In the table, calculated values of the longitudinal speed of sound and Debye temperature are given for 17 crystals of four elements. The calculations were performed with MACE 0.3.16 at the MACE-MPA-0 level.

```json
[
  {"crystal": "Ba3HfSn2O9", "structure": "P4/mmm", "longitudinal speed of sound (km/s)": 5.93, "elastic Debye temperature (K)": 464.9},
  {"crystal": "Mg2ZnCdS4", "structure": "Pm", "longitudinal speed of sound (km/s)": 5.12, "elastic Debye temperature (K)": 294.3},
  {"crystal": "Y2AlGa2N5", "structure": "R-3m", "longitudinal speed of sound (km/s)": 6.57, "elastic Debye temperature (K)": 483.8},
  {"crystal": "CoNi2Si3Ge3", "structure": "Imm2", "longitudinal speed of sound (km/s)": 5.67, "elastic Debye temperature (K)": 367.0},
  {"crystal": "Na2BiSbO4", "structure": "C2", "longitudinal speed of sound (km/s)": 3.44, "elastic Debye temperature (K)": 259.8},
  {"crystal": "Zn2Al3InO8", "structure": "Cm", "longitudinal speed of sound (km/s)": 7.38, "elastic Debye temperature (K)": 568.7},
  {"crystal": "AlGaInN3", "structure": "Cm", "longitudinal speed of sound (km/s)": 7.00, "elastic Debye temperature (K)": 557.6},
  {"crystal": "GaIn5As5N", "structure": "Cm", "longitudinal speed of sound (km/s)": 3.97, "elastic Debye temperature (K)": 229.2},
  {"crystal": "RbKSn2O3", "structure": "R-3m", "longitudinal speed of sound (km/s)": 3.27, "elastic Debye temperature (K)": 227.5},
  {"crystal": "HfTiCrN3", "structure": "P3m1", "longitudinal speed of sound (km/s)": 6.64, "elastic Debye temperature (K)": 555.5},
  {"crystal": "Mg2ZnCdO4", "structure": "P4/mmm", "longitudinal speed of sound (km/s)": 6.59, "elastic Debye temperature (K)": 529.4},
  {"crystal": "Sr2LaIrO6", "structure": "R-3", "longitudinal speed of sound (km/s)": 4.90, "elastic Debye temperature (K)": 300.8},
  {"crystal": "Sr2FeRuO6", "structure": "Fm-3m", "longitudinal speed of sound (km/s)": 6.77, "elastic Debye temperature (K)": 511.0},
  {"crystal": "MgSnSeC", "structure": "Aem2", "longitudinal speed of sound (km/s)": 4.78, "elastic Debye temperature (K)": 299.1},
  {"crystal": "La4BiSbO4", "structure": "P4/mmm", "longitudinal speed of sound (km/s)": 4.03, "elastic Debye temperature (K)": 245.7},
  {"crystal": "ScAl2InN4", "structure": "Pm", "longitudinal speed of sound (km/s)": 7.37, "elastic Debye temperature (K)": 562.6},
  {"crystal": "ZnCdGeO4", "structure": "Pmma", "longitudinal speed of sound (km/s)": 5.87, "elastic Debye temperature (K)": 427.8}
]
```

Of all entries, Zn2Al3InO8 has the highest Debye temperature and RbKSn2O3 the lowest, with 568.7 K and 227.5 K respectively. A tendency is observed for the longitudinal speed of sound to be higher where the Debye temperature is higher. A departure from this tendency is seen for Na2BiSbO4 and GaIn5As5N. Although the Debye temperature of Na2BiSbO4 (259.8 K) is higher than that of GaIn5As5N (229.2 K), its longitudinal speed of sound is lower, at 3.44 km/s against 3.97 km/s. A mean Debye temperature of 543.2 K is obtained for the 4 crystals that contain aluminium, compared with 362.5 K for the rest.